Each row is one of 9 crystals of the CsCl type, and the columns give the lattice parameter a and density. The numbers are calculated, using SevenNet-l3i5 as implemented in SevenNet 0.13.0.

| crystal | a (Å) | density (g/cm³) |
|---|---|---|
| NiCu | 2.81 | 9.2 |
| MgSc | 3.60 | 2.5 |
| MnPt | 3.13 | 13.6 |
| LiZn | 3.09 | 4.1 |
| CoW | 3.01 | 14.8 |
| TaNb | 3.32 | 12.4 |
| MnZn | 3.00 | 7.4 |
| MnAu | 3.23 | 12.4 |
| TiSi | 3.10 | 4.2 |

In this table there is no clear connection between the lattice parameter a and the density. For MnPt and TiSi the lattice parameter a is almost equal, 3.13 Å versus 3.10 Å. The density is not: 13.6 g/cm³ versus 4.2 g/cm³. The density spans from 2.5 g/cm³ for MgSc up to 14.8 g/cm³ for CoW.